For 16 crystals that contain oxygen, the minimum direct gaps were calculated with SCAN using VASP. The results are collected in the following table. The geometries were taken from an earlier relaxation carried out with r2SCAN. The mean atomic mass requires no calculation of the crystal, as it is fixed by the chemical formula.

| crystal | minimum direct gap (eV) | mean atomic mass (u) |
|---|---|---|
| TaNO (P2_1/c) | 2.493 | 70.32 |
| LaHf2TaO8 (I-4) | 4.408 | 67.07 |
| Ba2ZrHfO6 (P4/mmm) | 4.035 | 64.04 |
| WGeO4 (R-3m) | 2.501 | 53.41 |
| Zn3CdO4 (R-3m) | 0.812 | 46.57 |
| HfSiO4 (I4_1/amd) | 6.317 | 45.10 |
| SrHfAl2O6 (P4/mmm) | 3.136 | 41.61 |
| SrTi2SnO6 (Amm2) | 2.363 | 39.81 |
| Zr3GeO8 (Amm2) | 3.286 | 39.52 |
| LaMgScO4 (Aem2) | 4.045 | 38.88 |
| Si2GePbO8 (P3m1) | 1.252 | 38.67 |
| HfSi2GeO8 (P3m1) | 4.727 | 36.27 |
| GeO2 (I-42d) | 4.665 | 34.88 |
| MgZn2O3 (P3m1) | 1.620 | 33.84 |
| Mg2VInO6 (Cc) | 2.417 | 31.04 |
| CaCO3 (P321) | 5.921 | 20.02 |

- No crystal in the table exceeds the minimum direct gap of HfSiO4, which is 6.317 eV, and none falls below that of Zn3CdO4, which is 0.812 eV.
- For the crystals listed, the mean atomic mass gives no reliable indication of the minimum direct gap.
- LaMgScO4 and Si2GePbO8 have nearly the same mean atomic mass (38.88 u and 38.67 u), yet their minimum direct gaps differ clearly, at 4.045 eV and 1.252 eV.